This page collects density of states near the Fermi level and substitution energy for 13 point defects in crystals that contain cobalt. All values come from r2SCAN calculations in the unnamed plane-wave code.

```
crystal,crystal structure,defect,DOS within 0.4 eV of the Fermi level (states/eV per atom),substitution energy (eV)
Co3NiSi8,Cmmm,"Au-doped, cell of 24 atoms",0.18,2.262
TiCo2,cubic Laves,"Nb-doped, cell of 24 atoms",1.33,0.483
CoNi3Si8,Cmmm,"Cu-doped, cell of 24 atoms",0.22,2.123
Co2NiS4,I4_1/amd,"Mg-doped, cell of 28 atoms",0.61,-0.099
Al6CoRh2Ru3,Cmmm,"Pt-doped, cell of 48 atoms",0.41,-1.595
CoTe2,Pnnm,"Cd-doped, cell of 24 atoms",0.69,0.602
LuGa5Co,P4/mmm,"Sn-doped, cell of 28 atoms",0.30,0.807
TiCoNiSi6,P3m1,"Fe-doped, cell of 36 atoms",0.27,0.785
V7Co,Im-3m,"Mo-doped, cell of 32 atoms",1.19,-0.256
Co2Ni2Si7Ge,Fmm2,"As-doped, cell of 24 atoms",0.19,0.976
AlCo,CsCl type,"Ni-doped, cell of 32 atoms",0.50,-0.005
CoSi2,fluorite,"Mg-doped, cell of 24 atoms",0.41,1.528
Al3Co,P4/mmm,"Mn-doped, cell of 32 atoms",0.43,0.692
```

In most cases, a higher density of states near the Fermi level goes together with a lower substitution energy. The tendency does not hold for Cd-doped CoTe2 and Pt-doped Al6CoRh2Ru3. With 0.69 states/eV per atom against 0.41 states/eV per atom, Cd-doped CoTe2 has the higher density of states near the Fermi level, yet its substitution energy (0.602 eV) is higher than that of Pt-doped Al6CoRh2Ru3 (-1.595 eV). A further case is Mg-doped CoSi2, which has a higher density of states near the Fermi level than Fe-doped TiCoNiSi6 (0.41 states/eV per atom and 0.27 states/eV per atom) but a substitution energy that is higher than the one for Fe-doped TiCoNiSi6 (1.528 eV versus 0.785 eV). At the top of the range for density of states near the Fermi level stands Nb-doped TiCo2 with 1.33 states/eV per atom. At the bottom stands Au-doped Co3NiSi8 with 0.18 states/eV per atom. All defects here carry no charge. We take their energies for atoms exchanged with the pure elements.